**The distance to the site's neighbours and substitution energy of some yttrium-doped crystals**

Below are 17 yttrium-doped crystals. Their distance to the site's neighbours and substitution energy come from calculations with PET-OMat-S in UPET.

| crystal | crystal structure | defect | mean distance to neighbours (Å) | substitution energy (eV) |
|---|---|---|---|---|
| MgZn3O4 | P3m1 | Y-doped, cell of 32 atoms | 2.136 | −0.63 |
| Mg3Zn5O8 | Pm | Y-doped, cell of 32 atoms | 2.154 | −0.75 |
| Zr2HfTiO8 | C222 | Y-doped, cell of 36 atoms | 2.219 | 1.64 |
| LiNbO3 | R3c | Y-doped, cell of 40 atoms | 2.241 | 2.66 |
| Zr3HfO8 | Amm2 | Y-doped, cell of 24 atoms | 2.293 | 1.99 |
| ScAlO3 | Pnma | Y-doped, cell of 40 atoms | 2.366 | −0.09 |
| ZrC | rock salt | Y-doped, cell of 32 atoms | 2.426 | 1.74 |
| Hf4BiAsP2 | P-6m2 | Y-doped, cell of 32 atoms | 2.668 | −0.66 |
| SrTiO3 | I4/mcm | Y-doped, cell of 40 atoms | 2.701 | −0.74 |
| BaTiO3 | Amm2 | Y-doped, cell of 40 atoms | 2.803 | −0.63 |
| BaSrNb2O6 | Fm-3m | Y-doped, cell of 40 atoms | 2.852 | 1.19 |
| ThWB4 | Cmmm | Y-doped, cell of 24 atoms | 2.892 | −0.18 |
| GdCo5 | P6/mmm | Y-doped, cell of 36 atoms | 3.049 | −0.20 |
| ScHf3 | P6_3/mmc | Y-doped, cell of 24 atoms | 3.221 | 0.45 |
| BaPt2S3 | P4_12_12 | Y-doped, cell of 24 atoms | 3.434 | 1.06 |
| La2Au5Pd5 | P-3m1 | Y-doped, cell of 36 atoms | 3.469 | 0.34 |
| SrCa3Mg8 | P3m1 | Y-doped, cell of 36 atoms | 3.667 | 0.24 |

Y-doped LiNbO3 has the highest substitution energy in the table, at 2.66 eV. Y-doped Mg3Zn5O8 has the lowest substitution energy, at −0.75 eV. Looking at the distance to the site's neighbours and the substitution energy together, we find no clear relation between them. The distance to the site's neighbours of Y-doped BaSrNb2O6 (2.852 Å) is close to that of Y-doped ThWB4 (2.892 Å). The substitution energy is not close, though. It is 1.19 eV for Y-doped BaSrNb2O6 and −0.18 eV for Y-doped ThWB4. We only look at neutral defects. Their energies refer to exchange of atoms with the pure elements.